Listed below are 10 point defects in crystals that contain sulfur with their distance to the site's neighbours, change in volume per atom and substitution energy, each worked out in UPET 0.3.1 with PET-OMat-S.

| crystal | crystal structure | defect | mean distance to neighbours (Å) | change in volume (%) | substitution energy (eV) |
|---|---|---|---|---|---|
| CuSbS2 | Pnma | Cr-doped, cell of 32 atoms | 2.383 | 0.7 | 0.5 |
| GaCuSeS | I2_12_12_1 | Hg-doped, cell of 32 atoms | 2.596 | 1.6 | 1.4 |
| ZnCd2SeS2 | P3m1 | Ga-doped, cell of 24 atoms | 2.514 | 1.3 | 0.8 |
| In2S3 | R-3c | Sb-doped, cell of 40 atoms | 2.827 | 2.3 | 2.2 |
| BPS4 | I-4 | Si-doped, cell of 30 atoms | 2.149 | 3.0 | -0.2 |
| In2FeS4 | spinel | Au-doped, cell of 28 atoms | 2.490 | 1.7 | 0.5 |
| Zn3Cd2Te2S3 | R3m | Sb-doped, cell of 40 atoms | 2.633 | 0.0 | 1.4 |
| ZrSiS | P4/nmm | Sb-doped, cell of 24 atoms | 2.779 | 2.5 | 1.3 |
| Co9S8 | Fm-3m | Ni-doped, cell of 34 atoms | 2.394 | 0.8 | 0.2 |
| MgCu3Se2S2 | P3m1 | Ag-doped, cell of 32 atoms | 2.484 | -0.2 | 3.0 |

On the whole, crystals with a larger distance to the site's neighbours also have a higher substitution energy, though not every pair follows this. Sb-doped ZrSiS goes against this: its distance to the site's neighbours is larger than that of Ag-doped MgCu3Se2S2 (2.779 Å against 2.484 Å), yet its substitution energy is lower (1.3 eV against 3.0 eV). Au-doped In2FeS4 and Ag-doped MgCu3Se2S2 are almost twins in distance to the site's neighbours (2.490 Å and 2.484 Å) but not in substitution energy, where they reach 0.5 eV and 3.0 eV.

We treat the defects as neutral, with energies given for exchange of atoms with the pure elements.